Calculated values of lattice parameter a and Young's modulus are reported here for 10 crystals of space group P-3m1 that contain nitrogen. They were obtained with UPET at the PET-OMAD-S level.

| crystal | a (Å) | Young's modulus (GPa) |
|---|---|---|
| Ti3WN4 | 2.8552 | 431.30 |
| ZrMo3N4 | 2.8751 | 504.58 |
| HfMoN2 | 2.9440 | 389.74 |
| ZrTiVN3 | 3.0456 | 333.78 |
| LaAl2N3 | 3.0993 | 163.90 |
| Zr3HfN4 | 3.1480 | 363.99 |
| LaGa2N3 | 3.2349 | 229.69 |
| ZrCu2N2 | 3.2802 | 197.92 |
| LaIn2N3 | 3.4249 | 237.11 |
| MgHg2N2 | 3.4292 | 112.23 |

As a rule, though not in every case, the Young's modulus is lower for crystals whose lattice parameter a is larger. A comparison of LaIn2N3 and LaAl2N3 runs against this tendency. LaIn2N3 has the larger lattice parameter a of the two (3.4249 Å against 3.0993 Å), while its Young's modulus (237.11 GPa) is higher than that of LaAl2N3 (163.90 GPa). The 3 crystals that contain lanthanum have a mean Young's modulus of 210.23 GPa, compared with 333.36 GPa for the remainder.